Calculations with SevenNet-0 in SevenNet 0.13.0 provided the elastic constant C11, volume per atom and maximum zone-centre phonon frequency without LO shift of the 9 crystals that contain phosphorus listed here.

| crystal | structure | C11 (GPa) | volume per atom (Å³) | max. phonon at Γ, no LO shift (cm⁻¹) |
|---|---|---|---|---|
| In4SbAsP2 | P-42m | 62.8 | 29.57 | 271 |
| Al7Sb2As2P3 | R3m | 109.0 | 23.85 | 417 |
| Al7As6P | R3m | 126.2 | 23.09 | 399 |
| AlGa3In2P6 | P3m1 | 108.4 | 22.59 | 384 |
| ZnGeAsP | R3m | 65.0 | 22.06 | 302 |
| Al5AsP4 | I-4m2 | 132.9 | 21.30 | 422 |
| ZnInNiP | P3m1 | 87.6 | 17.94 | 356 |
| AlGa2PN2 | I-4m2 | 179.1 | 14.19 | 540 |
| Cu2PF | P-4m2 | 115.3 | 13.34 | 367 |

- The elastic constant C11 and the maximum zone-centre phonon frequency without LO shift tend to rise together: a higher elastic constant C11 usually comes with a higher maximum zone-centre phonon frequency without LO shift.
- Al7As6P and Al7Sb2As2P3 run against this tendency. The elastic constant C11 is 126.2 GPa for Al7As6P and 109.0 GPa for Al7Sb2As2P3, but the maximum zone-centre phonon frequency without LO shift of Al7As6P, 399 cm⁻¹, is lower than that of Al7Sb2As2P3, 417 cm⁻¹.
- Averaged over the 5 crystals that contain aluminium, the elastic constant C11 is 131.1 GPa, compared with 82.7 GPa for the rest.
- Among these crystals, the elastic constant C11 is highest for AlGa2PN2, at 179.1 GPa, and lowest for In4SbAsP2, at 62.8 GPa.